### Crystals that contain yttrium: volume per atom, maximum atomic spin moment and formation energy

The table below lists the volume per atom, maximum atomic spin moment and formation energy of 12 crystals that contain yttrium, calculated with PBE in VASP 6.6.1. The mean atomic mass is derived from the formula alone and does not come from the calculations.

```
crystal	volume per atom (Å³)	max. spin moment of an atom (μB)	formation energy (eV/atom)	mean atomic mass (u)
Y3CrB7 (Cmcm)	11.57	1.1	-0.60	35.9
Y2MnCoO6 (P-6m2)	12.47	3.6	-2.43	38.8
YAl3Ni2 (P6/mmm)	15.89	0.0	-0.66	47.9
Y4ZrNi25 (Cmmm)	13.36	0.4	-0.32	63.8
La3YMn4Si4 (P4mm)	20.45	2.0	-0.51	69.8
Y2Ga9Ni3 (Cmcm)	16.22	0.0	-0.50	70.1
Y4Fe3Rh6Si5 (R-3m)	15.85	1.0	-0.84	71.2
YGaFe (Pnma)	18.77	2.2	-0.32	71.5
Y5VCu5 (Cmcm)	21.29	2.3	-0.14	73.9
Y9Co2As4 (P4/mbm)	23.42	0.0	-0.85	81.2
YMnSb (Pnma)	22.15	3.3	-0.54	88.5
Y11In9Co4 (Cmmm)	23.73	0.0	-0.46	93.6
```

The volume per atom ranges from 11.57 Å³ for Y3CrB7 to 23.73 Å³ for Y11In9Co4. There is a general tendency for the volume per atom to be larger in crystals whose mean atomic mass is higher. The tendency does not hold for Y4Fe3Rh6Si5 and La3YMn4Si4. Although the mean atomic mass of Y4Fe3Rh6Si5 is higher (71.2 u, compared with 69.8 u), its volume per atom of 15.85 Å³ is smaller than the 20.45 Å³ of La3YMn4Si4. Averaged over the 3 crystals that contain nickel, the volume per atom is 15.16 Å³. For the others the average is 18.86 Å³. Measured volumes are generally slightly smaller than those from PBE, and measured densities correspondingly slightly higher.